Below are 13 crystals that contain nitrogen. Their effective electron mass and minimum direct gap were computed at the PBE+D3(BJ) level with CP2K 2026.2. The geometries used here come from an earlier relaxation with PBE. The calculations do not produce the mean atomic mass. That value is fixed by the composition of each crystal.

```
crystal	mean atomic mass (u)	electron mass (mₑ)	minimum direct gap (eV)
GaAl3N4 (Pm)	25.84	0.274	3.44
Sr2NF (R-3m)	52.06	0.329	1.62
Si3N4 (P6_3/m)	20.04	0.496	4.41
Al2GaAsN2 (P2_1)	37.77	0.180	2.01
Al2Ga6P7N (Pm)	43.95	0.145	0.74
AlGa5N6 (Cm)	38.30	0.185	2.05
Si5PbN8 (I-4)	32.83	0.555	2.38
Cs2Zn3TeN2 (P6/mmm)	77.20	0.207	0.41
Ga3AlN4 (Pm)	36.52	0.202	2.23
AlB2N3 (Imm2)	15.10	0.406	3.32
Si3Ge3N8 (Imm2)	29.59	0.366	2.05
Cs2Zn3SeN2 (P6/mmm)	71.12	0.217	0.31
Si3N4 (P31c)	20.04	0.710	4.78
```

The effective electron mass ranges from 0.145 mₑ for Al2Ga6P7N to 0.710 mₑ for Si3N4 (P31c). So Si3N4 (P31c) has the largest value, and Al2Ga6P7N has the smallest. There is a general trend between the effective electron mass and the minimum direct gap. It is not strict, but a larger effective electron mass mostly means a larger minimum direct gap. An example against the trend is Sr2NF compared with Ga3AlN4. With 0.329 mₑ against 0.202 mₑ, Sr2NF has the larger effective electron mass. Its minimum direct gap, however, is smaller: 1.62 eV against 2.23 eV. Likewise, Cs2Zn3SeN2 does not follow the tendency when set beside Al2GaAsN2. Its effective electron mass of 0.217 mₑ is larger than the 0.180 mₑ of Al2GaAsN2. Its minimum direct gap of 0.31 eV is nevertheless smaller than the 2.01 eV of Al2GaAsN2.